# Crystals that contain barium: mean nearest-neighbour distance, density and band gap

We calculated the mean nearest-neighbour distance, density and band gap of 8 crystals that contain barium with PBEsol, using Quantum ESPRESSO. The table collects the results.

```
crystal	structure	mean nearest-neighbour distance (Å)	density (g/cm³)	band gap (eV)
Ba3PbS4O12	Pm	1.7645	4.95	4.175
BaO2	Cmmm	1.9092	5.70	1.968
BaSrHf2O6	Cmmm	2.2071	8.01	3.640
Ba3Pb2O7	I4/mmm	2.2887	7.75	0.365
BaSe3	P-42_1m	2.6290	5.75	0.932
BaPd2As2	I4/mmm	2.7266	8.07	0.000
Ba6SbPN2	P4/mmm	2.9067	5.33	0.000
BaMg2	P6_3/mmc	3.3788	3.18	0.000
```

Split the table: 4 crystals contain oxygen. Their mean band gap is 2.537 eV, against 0.233 eV for the rest. Crystals with a larger mean nearest-neighbour distance mostly have a smaller band gap. BaO2 and BaSrHf2O6 are one counterexample. The mean nearest-neighbour distance of BaSrHf2O6 (2.2071 Å) is larger than that of BaO2 (1.9092 Å), but the band gap of BaSrHf2O6 (3.640 eV) is larger than that of BaO2 (1.968 eV).